Calculated formation energy and band gap of crystals of space group I4_1/a that contain oxygen

We calculated the formation energy and band gap of 15 crystals of space group I4_1/a that contain oxygen. The method was PBE, and the program was VASP. The results are in the table. The mean atomic mass in the table followed directly from each formula.

| crystal | formation energy (eV/atom) | band gap (eV) | mean atomic mass (u) |
|---|---|---|---|
| NaIO4 | -0.6734 | 1.9 | 35.6 |
| KIO4 | -0.7493 | 2.3 | 38.3 |
| RbIO4 | -0.7515 | 2.5 | 46.1 |
| AgTcO4 | -1.1744 | 1.8 | 44.8 |
| AgReO4 | -1.2267 | 2.3 | 59.7 |
| CaNi2O4 | -1.3884 | 0.4 | 31.6 |
| SrMn2O4 | -2.1008 | 1.2 | 37.4 |
| TaBiO4 | -2.1976 | 3.4 | 75.7 |
| YMn2O4 | -2.3389 | 0.0 | 37.5 |
| ZrSnO4 | -2.4709 | 3.0 | 45.7 |
| BaMoO4 | -2.5945 | 4.0 | 49.5 |
| SrMoO4 | -2.6061 | 3.7 | 41.3 |
| BaWO4 | -2.6625 | 4.6 | 64.2 |
| YNbO4 | -3.2121 | 3.9 | 41.0 |
| ZrHfO4 | -3.4678 | 4.3 | 55.6 |

A larger band gap generally went with a higher mean atomic mass. This was a tendency, not a strict rule. YNbO4 went against this. Its band gap was larger than that of AgReO4 (3.9 eV against 2.3 eV). Yet its mean atomic mass was lower: 41.0 u against 59.7 u. The largest band gap belonged to BaWO4. It came to 4.6 eV. The smallest belonged to YMn2O4, at 0.0 eV. The series NaIO4 1.9 eV, KIO4 2.3 eV, RbIO4 2.5 eV replaced one element by the next in its group. Each step raised the band gap.